Calculated mean nearest-neighbour distance, density and band gap of crystals of space group P-4m2 that contain phosphorus

Calculations with PW91, run in GPAW 26.7.0, supplied the mean nearest-neighbour distance, density and band gap of the 8 crystals of space group P-4m2 that contain phosphorus collected in the table below. The mean atomic mass listed in the table is not a result of the calculations. It follows directly from the chemical formula.

```
crystal,mean nearest-neighbour distance (Å),mean atomic mass (u),density (g/cm³),band gap (eV)
GaAlP2,2.386,39.7,3.129,1.64
AlInP2,2.441,50.9,3.621,1.56
GaInP2,2.456,61.6,4.330,0.72
GaBP2,2.158,35.6,3.668,0.32
In4SbAsP2,2.641,89.7,5.090,0.00
Mg2SnP2,2.698,45.9,3.554,0.00
Mg2PbP2,2.711,63.6,4.740,0.00
In2AsP,2.610,83.9,5.007,0.00
```

In most cases, the crystals with the larger band gap turn out to be the ones with the smaller mean nearest-neighbour distance. The comparison between AlInP2 and GaBP2 breaks the pattern. The band gap is 1.56 eV for AlInP2 and 0.32 eV for GaBP2, but the mean nearest-neighbour distance of AlInP2, 2.441 Å, is larger than the 2.158 Å found for GaBP2. GaBP2 has the smallest mean nearest-neighbour distance in the table (2.158 Å), and Mg2PbP2 the largest (2.711 Å). PW91 usually gives volumes slightly larger than measured ones, and therefore densities that are slightly too low.